### Exercise: effective hole mass and mean nearest-neighbour distance across crystals of space group P1

The table below lists the calculated effective hole mass and mean nearest-neighbour distance of 10 crystals of space group P1, obtained with PBEsol in the unnamed plane-wave code.

| crystal | hole mass (mₑ) | mean nearest-neighbour distance (Å) |
|---|---|---|
| Zn2Cd4Te5S | 0.161 | 2.5933 |
| Zn10Te3SeS6 | 0.307 | 2.3752 |
| Si8Ge3Sn | 0.166 | 2.3775 |
| Zr3HfO8 | 1.911 | 2.0637 |
| TaNb3O10 | 4.273 | 1.8689 |
| Ta3NbO10 | 3.941 | 1.8852 |
| Al3Ga2In3As2P6 | 0.266 | 2.4059 |
| Ta3VO10 | 3.945 | 1.8379 |
| Ge3Se5O | 0.876 | 2.1911 |
| Ge3Se4O2 | 1.043 | 2.0532 |

At the top of the range stands Zn2Cd4Te5S, with a mean nearest-neighbour distance of 2.5933 Å. At the bottom stands Ta3VO10, with 1.8379 Å. As a rule, though not without exceptions, a larger mean nearest-neighbour distance goes with a smaller effective hole mass in this table. Zr3HfO8 runs against this trend. Its mean nearest-neighbour distance is larger than that of Ge3Se4O2 (2.0637 Å against 2.0532 Å), yet its effective hole mass is larger (1.911 mₑ against 1.043 mₑ). Whether every one of these crystals can actually be made is not shown by such calculations. Some exist only on paper.